Calculated densities of states near the Fermi level for crystals of three elements

The densities of states near the Fermi level shown here were calculated for 8 crystals of three elements with CP2K at the PBE level. Before these calculations, the structures were relaxed with r2SCAN+D3(BJ). The mean atomic mass is not a calculated result. It follows from the chemical formula.

| crystal | mean atomic mass (u) | DOS within 0.2 eV of the Fermi level (states/eV per atom) |
|---|---|---|
| NbPtSe4 (P2/m) | 100.6 | 0.564 |
| TaPtSe4 (P2/m) | 115.3 | 0.522 |
| ReSeS (P-3m1) | 99.1 | 0.743 |
| ZrTaSe4 (P2/m) | 98.0 | 0.380 |
| NbPtTe4 (P2/m) | 133.1 | 0.616 |
| TaSnSe4 (P2/m) | 102.6 | 0.415 |
| NbPtS4 (P2/m) | 69.4 | 0.586 |
| TaSnS4 (P2/m) | 71.3 | 0.407 |

The table shows no clear relation between density of states near the Fermi level and mean atomic mass.